**Crystals of three elements: mean nearest-neighbour distance and net spin moment per atom**

Table of mean nearest-neighbour distance and net spin moment per atom for 9 crystals of three elements. The calculations were done in Quantum ESPRESSO with PBE.

```
crystal	structure	mean nearest-neighbour distance (Å)	net moment per atom (μB)
CuSO4	F-43m	1.56	0.2
NiWO4	P2/c	1.90	0.3
ZnCuF4	I4/mcm	1.98	0.2
LaTiO3	R-3	2.13	0.2
MnIn2O4	spinel	2.13	0.0
Co6SiGe	P4/mmm	2.47	0.8
ZrCrS2	Pmm2	2.53	0.5
CaMnSi	P4/nmm	2.60	0.7
FeNiPt2	Pmmm	2.66	1.1
```

Of all crystals in the table, FeNiPt2 has the largest net spin moment per atom (1.1 μB) and MnIn2O4 the smallest net spin moment per atom (0.0 μB). On the whole, crystals with a larger mean nearest-neighbour distance also have a larger net spin moment per atom, though not every pair follows this. Compare MnIn2O4 with NiWO4: mean nearest-neighbour distance is 2.13 Å and 1.90 Å, net spin moment per atom is 0.0 μB and 0.3 μB. So MnIn2O4 has the larger mean nearest-neighbour distance but the smaller net spin moment per atom. The 4 crystals that contain oxygen have a mean net spin moment per atom of 0.2 μB. For the others the mean is 0.7 μB.